Calculations with VASP at the PBE+U level furnish the band gap on the k-point mesh, lattice parameter c and maximum atomic spin moment of the 9 crystals of space group Pmma collected in the following table. Gaps under 0.1 eV are given as zero.

```
crystal     gap on the k-point mesh (eV)  c (Å)  max. spin moment of an atom (μB)
EuAl3GaRh                           0.00   7.14                              6.71
CsScMn2F10                          0.00   6.98                              3.95
EuAl4Rh                             0.00   7.13                              6.71
CsMn2InF10                          0.00   6.99                              3.97
Gd2Ga2Ni3                           0.00   6.92                              6.94
MnPdO3                              0.43   5.05                              4.48
RbCr3F10                            2.30   6.50                              2.91
BaVF5                               2.41   5.28                              1.90
KV2InF10                            2.68   6.50                              1.90
```

- The lattice parameter c is largest for EuAl3GaRh, with 7.14 Å, and smallest for MnPdO3, with 5.05 Å.
- A larger lattice parameter c tends to go with a smaller band gap on the k-point mesh in this table.
- The tendency does not hold for KV2InF10 and MnPdO3. Although the lattice parameter c of KV2InF10 is larger (6.50 Å as against 5.05 Å), its band gap on the k-point mesh of 2.68 eV is larger than the 0.43 eV of MnPdO3.